**Carbon-doped crystals: calculated distance to the site's neighbours, change in volume per atom and substitution energy**

For 12 carbon-doped crystals, the table reports the distance to the site's neighbours, change in volume per atom and substitution energy. All entries come from MACE-MPA-0 calculations that we run in MACE.

| crystal | crystal structure | defect | mean distance to neighbours (Å) | change in volume (%) | substitution energy (eV) |
|---|---|---|---|---|---|
| GeN2 | Pa-3 | C-doped, cell of 24 atoms | 1.46 | 0.99 | 0.565 |
| Mn2AlB2 | Cmmm | C-doped, cell of 25 atoms | 1.67 | −0.75 | 1.739 |
| Al5AsP4 | R3m | C-doped, cell of 30 atoms | 2.00 | −3.23 | 1.712 |
| SiGe | R-3m | C-doped, −1% biaxial strain in the (0001) plane, cell of 28 atoms | 2.03 | −2.42 | 1.569 |
| Zr3Ge3N8 | R-3m | C-doped, cell of 28 atoms | 2.06 | 1.07 | 2.102 |
| Ge3Sn3N8 | P-6 | C-doped, cell of 28 atoms | 2.10 | 0.52 | 1.975 |
| Ti2N | P4_2/mnm | C-doped, cell of 24 atoms | 2.10 | 0.73 | 1.921 |
| Ta5NbN6 | Pmm2 | C-doped, cell of 24 atoms | 2.23 | 0.40 | 1.954 |
| Zr3O | R-3c | C-doped, cell of 32 atoms | 2.28 | 0.09 | 4.161 |
| YSc2N3 | Immm | C-doped, cell of 30 atoms | 2.36 | 0.84 | 3.483 |
| YN | rock salt | C-doped, cell of 32 atoms | 2.48 | 0.90 | 3.492 |
| Pb2TeS | R-3m | C-doped, −1.5% biaxial strain in the (0001) plane, cell of 28 atoms | 2.71 | −1.87 | 5.393 |

Of all entries, C-doped Pb2TeS shows the highest substitution energy, at 5.393 eV, while C-doped GeN2 shows the lowest substitution energy, at 0.565 eV. A larger distance to the site's neighbours mostly goes with a higher substitution energy in this set. Compared with C-doped Mn2AlB2, C-doped SiGe has a larger distance to the site's neighbours (2.03 Å against 1.67 Å), yet a lower substitution energy (1.569 eV against 1.739 eV), contrary to the trend.